For each of 15 point defects in crystals that contain silicon, the table gives the gap between filled and empty levels and outward shift of the neighbours as calculated with r2SCAN in VASP.

| crystal | crystal structure | defect | gap between filled and empty levels (eV) | mean outward shift of neighbours (Å) |
|---|---|---|---|---|
| Si5Ge3Sn2 | Cm | Si vacancy (site 1 of 5), cell of 29 atoms | 0.000 | -0.438 |
| SiGe3O8 | C2 | O vacancy (site 3 of 4), cell of 23 atoms | 4.519 | -0.288 |
| SiGeO4 | I-4 | Si vacancy, cell of 29 atoms | 3.977 | -0.206 |
| Zr3SiO8 | P-43m | O vacancy (4-fold site), cell of 47 atoms | 2.357 | -0.170 |
| Si5Ge7 | P3m1 | Si vacancy (site 4 of 5), cell of 47 atoms | 0.000 | -0.160 |
| Ti5SiN8 | I-4 | Si-on-Ti antisite (site 1 of 2), cell of 28 atoms | 1.403 | -0.154 |
| SiGe3 | P-6m2 | Ge vacancy (next to 1 Ge and 3 Si), cell of 31 atoms | 0.000 | -0.090 |
| HfTi3Ni4Si4 | P-43m | Ti vacancy, cell of 23 atoms | 0.000 | -0.064 |
| Si3Ge3N8 | C2 | N vacancy (site 3 of 4), cell of 27 atoms | 0.786 | -0.039 |
| GeSiC2 | P-4m2 | C vacancy (next to 4 Ge), cell of 31 atoms | 0.000 | -0.006 |
| Mg4SiSnO8 | F-43m | O vacancy (next to 1 Si), cell of 27 atoms | 1.827 | -0.004 |
| Si2GeN4 | P2_1/m | Ge-on-Si antisite (site 1 of 2), cell of 28 atoms | 4.216 | 0.075 |
| Si2Ge2SnC | P3m1 | Sn-on-Ge antisite (next to 4 Si), cell of 24 atoms | 0.000 | 0.113 |
| SiC | wurtzite | Si vacancy, cell of 35 atoms | 0.000 | 0.180 |
| ScInSi2O7 | C2 | O vacancy (site 2 of 4), cell of 32 atoms | 3.677 | 0.180 |

The 3 crystals that contain carbon have a mean outward shift of the neighbours of 0.096 Å, the others a mean of -0.113 Å. I see no clear connection between the outward shift of the neighbours and the gap between filled and empty levels of these crystals.